Calculations with r2SCAN in VASP 6.6.1 provided the density, effective hole mass, volume per atom and band gap of the 9 crystals that contain silver collected in the following table.

| crystal | structure | density (g/cm³) | hole mass (mₑ) | volume per atom (Å³) | band gap (eV) |
|---|---|---|---|---|---|
| K2TaAgS4 | Fddd | 3.7 | 1.40 | 28.062 | 2.8 |
| La6Ag2SiGeS14 | P3 | 4.8 | 1.19 | 23.210 | 2.3 |
| Ag6AsPO6 | R3 | 7.3 | 0.84 | 13.889 | 1.7 |
| AgSbS2 | C2/c | 5.0 | 1.12 | 24.180 | 1.6 |
| GaInAg2O4 | P2/m | 7.2 | 0.73 | 13.373 | 0.8 |
| Ag2CO3 | C2/m | 6.0 | 1.50 | 12.766 | 0.7 |
| Na4Ag5P3 | P-1 | 3.1 | 0.63 | 32.166 | 0.6 |
| Na3Ag3As2 | R-3m | 4.9 | 0.29 | 23.130 | 0.5 |
| AgInTe2 | I-42d | 5.8 | 0.14 | 34.054 | 0.5 |

Crystals with a larger effective hole mass generally have a larger band gap as well, although the relation is not strict. A counterexample is provided by Ag2CO3 and Ag6AsPO6. With an effective hole mass of 1.50 mₑ, Ag2CO3 exceeds the 0.84 mₑ of Ag6AsPO6 in this respect, yet its band gap is smaller: 0.7 eV, as opposed to 1.7 eV for Ag6AsPO6. A comparison of averages gives a mean effective hole mass of 1.24 mₑ for the 3 crystals that contain sulfur, against 0.69 mₑ for all other entries.